Table entries give the minimum direct gaps for 8 crystals of space group P-4m2. These values come from HSE06@PBE calculations carried out in GPAW. The crystal structures had been relaxed with PBEsol before these calculations. The mean atomic mass is determined by the formula and does not depend on the calculations.

```
crystal       minimum direct gap (eV)  mean atomic mass (u)
ZrSi3O8                          6.44                 25.29
MgCdS2                           3.11                 50.21
KNaZrN2                          2.83                 36.27
GeSiC2                           2.65                 31.18
MgCdSe2                          2.38                 73.66
MgCdTe2                          2.26                 97.98
ZrSeO                            1.90                 62.06
Tl2Ge2Br3Cl3                     0.69                 90.01
```

The table shows a tendency for the minimum direct gap to decrease as the mean atomic mass increases. MgCdS2 and GeSiC2 run against this tendency. MgCdS2 has the higher mean atomic mass (50.21 u against 31.18 u), yet its minimum direct gap is larger (3.11 eV against 2.65 eV). A mean minimum direct gap of 3.72 eV is found for the 3 crystals that contain zirconium. The rest of the table gives a mean of 2.22 eV. The series MgCdS2 3.11 eV, MgCdSe2 2.38 eV, MgCdTe2 2.26 eV shows the minimum direct gap decreasing steadily as one element moves down its group.